**Results for crystals of four elements: Poisson's ratios**

The following table contains calculated values of the Poisson's ratios for 15 crystals of four elements. The calculations were performed in Quantum ESPRESSO with PBEsol. The values of mean atomic mass were taken from the formulas and are not outputs of the calculations.

```
crystal             mean atomic mass (u)  Poisson's ratio
YSc2InN4 (P4mm)                    43.71           0.2300
NaLaZr2O6 (P4/mmm)                 44.03           0.2997
BaSrMg4Sb4 (C2/m)                  80.92           0.2310
MgHfB2O6 (R-3)                     32.04           0.2665
TiSi4GeN8 (F-43m)                  24.64           0.2431
Al2BAsP2 (Imm2)                    33.61           0.2499
ScAlGaN3 (I4mm)                    30.61           0.2156
AlGaSbP (P3m1)                     62.36           0.2661
CsKSnF6 (P3m1)                     44.97           0.3526
Ga2In4As3P3 (P3m1)                 76.37           0.2855
LaYV2O8 (I-4m2)                    38.14           0.3500
Y2ScAlN4 (P2/m)                    38.22           0.2424
Sr6SnPbO2 (Fm-3m)                  88.36           0.1817
SrCaPd4P4 (Cmmm)                   67.73           0.3065
Al2InSb2As (I-4m2)                 81.20           0.2841
```

Of the crystals in the table, CsKSnF6 has the highest Poisson's ratio, at 0.3526, and Sr6SnPbO2 has the lowest, at 0.1817. Comparing mean atomic mass with Poisson's ratio across the table does not reveal a consistent trend.

Calculations of this kind do not establish whether all of these crystals can be made, and some of them exist only on paper.